# Crystals of space group Fm-3m and their bulk modulus, minimum direct gap, Debye temperature and shear modulus

The table lists the bulk modulus, minimum direct gap, Debye temperature and shear modulus of 12 crystals of space group Fm-3m. All values were calculated with PBE in VASP.

```
crystal     bulk modulus (GPa)  minimum direct gap (eV)  elastic Debye temperature (K)  shear modulus (GPa)
K2AlAgCl6                   29                    2.187                          208.4                 9.23
Ba2LaSbO6                  119                    3.834                          378.3                53.00
Ca2OsH6                     59                    2.673                          438.7                41.23
SrTi2SnO6                  172                    1.617                          607.0                96.34
Cs2LaAgCl6                  22                    3.645                          136.1                 6.10
Rb2NaYF6                    34                    6.492                          286.7                18.78
CsRbCd2F6                   54                    3.191                          273.3                23.51
Cs2GaTlF6                   34                    5.244                          193.1                13.32
BaCaTi2O6                  168                    1.774                          661.4               106.10
Cs2AgAsCl6                  25                    2.321                          170.6                 9.27
BaCaZr2O6                  153                    3.205                          560.1                88.65
BaSrHf2O6                  161                    3.637                          488.3               101.06
```

The Debye temperature is highest for BaCaTi2O6 (661.4 K). It is lowest for Cs2LaAgCl6 (136.1 K). A higher bulk modulus usually means a higher Debye temperature in this table. The link is a tendency, not an exact one. Compare Ba2LaSbO6 with Ca2OsH6. The bulk modulus of Ba2LaSbO6 is higher, 119 GPa against 59 GPa. But the Debye temperature of Ba2LaSbO6 is lower, 378.3 K against 438.7 K. Split the table into two groups. The 5 crystals that contain oxygen average 539.0 K in Debye temperature. The rest average 243.8 K. These results do not tell us which crystals can be made. Some of the crystals exist only on paper.